### Calculated density of states near the Fermi level, defect formation energy and outward shift of the neighbours for arsenic vacancies

The table gives calculated density of states near the Fermi level, defect formation energy and outward shift of the neighbours for 8 arsenic vacancies. The calculations were done in the unnamed plane-wave code at the PBE level.

\begin{tabular}{lrrrrr}
\hline
crystal & crystal structure & defect & DOS within 0.4 eV of the Fermi level (states/eV per atom) & defect formation energy (eV) & mean outward shift of neighbours (Å) \\
\hline
Ca3VAs2C & P-6m2 & As vacancy, cell of 27 atoms & 0.60 & 0.63 & 0.0 \\
BaPd2As2 & I4/mmm & As vacancy, cell of 24 atoms & 0.48 & 0.86 & 0.5 \\
Sn4As3P & Pm-3m & As vacancy, cell of 31 atoms & 0.43 & 0.90 & 0.0 \\
BaSrPd4As4 & C2/m & As vacancy (site 2 of 2), cell of 29 atoms & 0.47 & 1.44 & 0.4 \\
Pd3Pb2As & R-3m & As vacancy, cell of 23 atoms & 0.51 & 1.68 & 0.0 \\
Zr2As3P & Pm & As vacancy (site 4 of 6), cell of 23 atoms & 0.32 & 2.36 & 0.0 \\
LaOs4As12 & Im-3 & As vacancy, cell of 33 atoms & 0.23 & 2.86 & 0.1 \\
Nb2AsP & Imm2 & As vacancy, +2\% biaxial strain in the (001) plane, cell of 35 atoms & 0.43 & 3.95 & 0.0 \\
\hline
\end{tabular}

In general, the density of states near the Fermi level goes down as the defect formation energy goes up, although not in every case. One case that goes against this is the As vacancy in Pd3Pb2As compared with the As vacancy in Sn4As3P. With a defect formation energy of 1.68 eV against 0.90 eV, the As vacancy in Pd3Pb2As has the higher defect formation energy, but its density of states near the Fermi level of 0.51 states/eV per atom is higher than the 0.43 states/eV per atom of the As vacancy in Sn4As3P. Looking at the density of states near the Fermi level, the two ends are the As vacancy in Ca3VAs2C (0.60 states/eV per atom) and the As vacancy in LaOs4As12 (0.23 states/eV per atom).

The defect energies are for neutral defects, where atoms are exchanged with the pure elements.